For each of 14 sulfur vacancies, the file records the maximum shift of a host atom, defect formation energy and outward shift of the neighbours as calculated with PET-MAD-S 1.6+D3(BJ) using UPET.

| crystal | crystal structure | defect | max. shift of a host atom (Å) | defect formation energy (eV) | mean outward shift of neighbours (Å) |
|---|---|---|---|---|---|
| TiS3 | P2_1/m | S vacancy (site 3 of 3), −1% biaxial strain in the (001) plane, cell of 31 atoms | 0.93 | -1.216 | -0.931 |
| InSb3S6 | R3m | S vacancy (site 2 of 6), cell of 29 atoms | 0.36 | 1.634 | -0.088 |
| SnSeS | P3m1 | S vacancy (site 2 of 4), cell of 35 atoms | 0.64 | 1.689 | 0.069 |
| Sb4Se3S3 | Pm | S vacancy (site 2 of 6), cell of 39 atoms | 0.77 | 1.923 | -0.163 |
| PtSnS4 | P2/m | S vacancy (next to 2 Pt and 1 Sn), −2.25% biaxial strain in the (001) plane, cell of 23 atoms | 0.27 | 2.146 | 0.077 |
| Sn2SeS3 | P3m1 | S vacancy (site 1 of 3), cell of 23 atoms | 0.67 | 2.186 | 0.039 |
| Zr2SeS3 | P3m1 | S vacancy (site 3 of 3), cell of 53 atoms | 0.29 | 3.048 | 0.294 |
| GaCuSeS | I2_12_12_1 | S vacancy, cell of 31 atoms | 0.63 | 3.170 | 0.076 |
| Mo2SeS3 | P3m1 | S vacancy (site 2 of 3), cell of 23 atoms | 0.09 | 3.189 | 0.056 |
| WMo3Se4S4 | Cm | S vacancy (site 3 of 4), cell of 23 atoms | 0.08 | 3.370 | 0.052 |
| W4SeS7 | – | S vacancy (site 3 of 3), sheet, cell of 35 atoms | 0.09 | 3.427 | 0.009 |
| GaS | R-3m | S vacancy, cell of 27 atoms | 0.33 | 3.510 | -0.297 |
| HfSeS | P3m1 | S vacancy, +1% biaxial strain in the (0001) plane, cell of 26 atoms | 0.30 | 4.030 | 0.301 |
| Al4SeS3 | P3m1 | S vacancy (site 1 of 3), cell of 31 atoms | 0.21 | 4.292 | -0.207 |

There is a broad tendency for a larger maximum shift of a host atom to go with a lower defect formation energy. The trend does not hold for the S vacancy in HfSeS and the S vacancy in Mo2SeS3. Although the S vacancy in HfSeS has the larger maximum shift of a host atom of the two (0.30 Å versus 0.09 Å), its defect formation energy of 4.030 eV is higher than that of the S vacancy in Mo2SeS3 (3.189 eV). The same holds for the S vacancy in Sn2SeS3 compared with the S vacancy in InSb3S6: although the maximum shift of a host atom of the S vacancy in Sn2SeS3 (0.67 Å) is larger than that of the S vacancy in InSb3S6 (0.36 Å), the defect formation energy of the S vacancy in Sn2SeS3 is higher, at 2.186 eV against 1.634 eV. Across the set, defect formation energy ranges from -1.216 eV for the S vacancy in TiS3 to 4.292 eV for the S vacancy in Al4SeS3.